The volume per atom, formation energy, lattice parameter c and density of 7 crystals of space group I-4 that contain selenium are listed in the table below. All values were calculated with MACE-MPA-0+D3(BJ) in MACE 0.3.16.

| crystal | volume per atom (Å³) | formation energy (eV/atom) | c (Å) | density (g/cm³) |
|---|---|---|---|---|
| ZrHfTiSiSe8 | 21.95 | -0.88 | 13.30 | 6.161 |
| In2CuAgSe4 | 26.05 | -0.40 | 11.86 | 5.714 |
| LiIn2AuSe4 | 26.30 | -0.57 | 11.70 | 5.916 |
| LiIn2AgSe4 | 26.54 | -0.64 | 11.64 | 5.164 |
| Ga2CuAgSe4 | 23.19 | -0.44 | 11.12 | 5.609 |
| Al2CuAgSe4 | 22.83 | -0.58 | 10.98 | 4.921 |
| LiGa2AgSe4 | 23.74 | -0.68 | 10.85 | 4.985 |

Crystals with a larger lattice parameter c tend to have a higher density as well. One deviation is seen for In2CuAgSe4 compared with LiIn2AuSe4: the lattice parameter c is larger for In2CuAgSe4 (11.86 Å) than for LiIn2AuSe4 (11.70 Å), whereas the density of In2CuAgSe4 (5.714 g/cm³) is lower than that of LiIn2AuSe4 (5.916 g/cm³). Whether all of these crystals can be made is not shown by calculations of this kind, and several exist only on paper.